## Band gaps, crystals that contain aluminium

9 crystals that contain aluminium. Columns: band gaps. Values calculated with PBEsol+D3(BJ), run in GPAW 26.7.0. Structures relaxed beforehand with PBEsol. Mean atomic mass is not a calculated result. It follows from the formula.

| crystal | structure | mean atomic mass (u) | band gap (eV) |
|---|---|---|---|
| AlHO2 | Pnma | 15.0 | 5.933 |
| LaLuAl2O6 | Imm2 | 46.4 | 4.364 |
| Al3BN4 | Pm | 18.5 | 3.863 |
| AlInO3 | R32 | 38.0 | 2.484 |
| Al3Ga2In3P8 | Cm | 50.8 | 1.304 |
| Al3GaAs3P | Pm | 50.8 | 1.191 |
| Al4SbAs2P | Pm | 51.3 | 0.539 |
| AlGa2In2As5 | C2 | 77.1 | 0.281 |
| AlGa2In2As5 | Cm | 77.1 | 0.276 |

In most rows a higher mean atomic mass goes with a smaller band gap. LaLuAl2O6 and Al3BN4 go against the trend. Mean atomic mass: 46.4 u and 18.5 u. Band gap: 4.364 eV and 3.863 eV, so the band gap of LaLuAl2O6 is larger. The largest band gap belongs to AlHO2 (5.933 eV) and the smallest to AlGa2In2As5 (Cm) (0.276 eV). Calculated with PBEsol+D3(BJ), band gaps tend to come out smaller than in measurement. These calculations do not show whether all of these crystals can be made. Some exist only on paper.